The table below lists the effective electron mass and mean nearest-neighbour distance of 17 crystals of three elements, all calculated with LDA in CP2K.

| crystal | electron mass (mₑ) | mean nearest-neighbour distance (Å) |
|---|---|---|
| TiSiO4 (F-43m) | 3.254 | 1.641 |
| KSbF6 (Fm-3m) | 1.047 | 1.990 |
| Sn3SO6 (Cmcm) | 0.724 | 1.836 |
| Mg3ZnF8 (Pmmm) | 0.525 | 1.975 |
| Zr2SN2 (P6_3/mmc) | 0.417 | 2.239 |
| ZnSn3O4 (Amm2) | 0.356 | 2.081 |
| Al3Sb2As (Imm2) | 0.353 | 2.513 |
| Sn4Se3S5 (R3m) | 0.314 | 2.587 |
| RbGaO2 (Fd-3m) | 0.305 | 2.207 |
| RbKTe (half-Heusler) | 0.283 | 3.528 |
| NaTlO2 (R-3m) | 0.226 | 2.324 |
| YInN2 (P-4m2) | 0.222 | 2.188 |
| Mg4TeSe3 (Cm) | 0.172 | 2.588 |
| In2SeS (R3m) | 0.076 | 2.567 |
| Zn5HgTe6 (Cm) | 0.069 | 2.620 |
| Ga2In3P5 (R3m) | 0.067 | 2.413 |
| AlGa2As3 (Imm2) | 0.057 | 2.434 |

In most cases, the crystals with a larger effective electron mass show a smaller mean nearest-neighbour distance. Exceptions exist. Take RbKTe: its effective electron mass, 0.283 mₑ, is larger than that of Ga2In3P5, 0.067 mₑ. Yet its mean nearest-neighbour distance, 3.528 Å, is larger than that of Ga2In3P5, 2.413 Å. A further exception is Al3Sb2As compared with YInN2. Its effective electron mass is larger, 0.353 mₑ against 0.222 mₑ, but its mean nearest-neighbour distance of 2.513 Å is larger than the 2.188 Å of YInN2. At the top end of the mean nearest-neighbour distance range sits RbKTe with 3.528 Å, and at the bottom end sits TiSiO4 with 1.641 Å.